## Calculated ionisation energy and minimum direct gap across films with (001) faces

Using PBEsol in GPAW, we calculated the ionisation energy and minimum direct gap of 11 films with (001) faces, and the results are listed below.

<table>
<tr><th>crystal</th><th>crystal structure</th><th>film</th><th>ionisation energy (eV)</th><th>minimum direct gap (eV)</th></tr>
<tr><td>Ge(001)</td><td>diamond</td><td>18.7 Å, H-capped</td><td>4.4</td><td>0.590</td></tr>
<tr><td>HfTiO4(001)</td><td>P2_1</td><td>5.1 Å</td><td>4.7</td><td>2.927</td></tr>
<tr><td>Ta3N5(001)</td><td>–</td><td>10 Å, Ta at the surface</td><td>4.8</td><td>1.327</td></tr>
<tr><td>ZrSO(001)</td><td>P2_13</td><td>8.5 Å</td><td>4.9</td><td>2.197</td></tr>
<tr><td>Si(001)</td><td>diamond</td><td>6.8 Å, H-capped</td><td>5.2</td><td>1.556</td></tr>
<tr><td>KTlCl2(001)</td><td>–</td><td>12 Å, Tl at the surface</td><td>5.3</td><td>2.985</td></tr>
<tr><td>SrZrO3(001)</td><td>Pnma</td><td>11.5 Å</td><td>5.8</td><td>3.784</td></tr>
<tr><td>HfO2(001)</td><td>rutile</td><td>9.6 Å</td><td>6.0</td><td>4.017</td></tr>
<tr><td>NaBr(001)</td><td>rock salt</td><td>8.9 Å</td><td>6.4</td><td>4.265</td></tr>
<tr><td>CsSrBr3(001)</td><td>Pnma</td><td>12.1 Å</td><td>6.6</td><td>4.051</td></tr>
<tr><td>NaCl(001)</td><td>rock salt</td><td>14.0 Å</td><td>6.7</td><td>5.043</td></tr>
</table>

In most cases, the crystals with a larger minimum direct gap also show a higher ionisation energy. Exceptions exist. For HfTiO4(001), the minimum direct gap is 2.927 eV and the ionisation energy 4.7 eV, for Si(001) they are 1.556 eV and 5.2 eV, so the minimum direct gap of HfTiO4(001) is larger while its ionisation energy is lower. The table spans ionisation energy values from 4.4 eV for Ge(001) up to 6.7 eV for NaCl(001).